The table below lists the formation energy and Debye temperature of 12 crystals that contain tellurium. All values were calculated with MACE-MPA-0+D3(BJ) in MACE.

```
crystal,structure,formation energy (eV/atom),elastic Debye temperature (K)
Hg3TeS2,C2,-0.1627,135.2
ZnHg4Te5,I-4m2,-0.1452,140.9
MgCd2HgTe4,Cm,-0.3964,145.5
CdTe2,Pa-3,-0.2109,155.4
MgCd4Te2Se3,R3m,-0.5866,163.4
MgZn5Hg2Te4S4,P1,-0.5000,179.8
Al2CdTe4,spinel,-0.3518,187.9
K2LaAlTe4,C2/m,-1.0154,193.9
K2LaScTe4,C2/m,-1.3564,196.5
AlGaCu2Te2Se2,C2,-0.3681,234.5
SrCa2Te3,P-3m1,-1.7197,243.0
Mg6TeSeO12,R-3,-2.2814,631.1
```

There is a tendency in the table: where the formation energy is higher, the Debye temperature is usually lower. It is a tendency, not a strict law, so some crystals may not follow it. We can see an exception when we compare AlGaCu2Te2Se2 with MgCd4Te2Se3. AlGaCu2Te2Se2 has the higher formation energy (-0.3681 eV/atom against -0.5866 eV/atom), and yet its Debye temperature of 234.5 K is higher than the 163.4 K of MgCd4Te2Se3. The crystal with the highest Debye temperature is Mg6TeSeO12 (631.1 K), and the one with the lowest Debye temperature is Hg3TeS2 (135.2 K).